Calculations with PBE+D3(BJ) in SIESTA give the band gaps of the 15 crystals that contain selenium shown in the table. All structures had been relaxed with PBE before these calculations were made. The mean atomic mass follows from the formula alone and is not computed.

```
crystal      structure  band gap (eV)  mean atomic mass (u)
Cu2HgSiSe4         I-4          0.164                    84
Cd7Te2Se2S3       Imm2          0.435                    93
CsRbLu2Se4         P-1          1.947                   111
CsBSe3          P2_1/c          1.681                    76
CuSbSe2           Pnma          0.596                    86
CsRbLu2Se4          P1          1.945                   111
Zn2Cd5HgSe8       P3m1          0.311                    95
BeCdTeSe          P3m1          1.384                    82
MgZnSe2         P6_3mc          1.744                    62
MgHgTeSe           R3m          0.351                   108
CdHgSeS           P3m1          0.000                   106
Mg3Cd3SeS5        P3m1          1.793                    54
ZnCdSeS           P3m1          0.848                    72
Sb4Te5Se            Cm          0.313                   120
InCuSe2          I-42d          0.000                    84
```

Of the crystals in the table, 3 contain caesium. Their mean band gap is 1.858 eV, against 0.662 eV for the others. Plotting the mean atomic mass against the band gap for these entries gives no recognizable trend. Whether every crystal in the list can be made is not decided by such calculations. Some of them are purely hypothetical.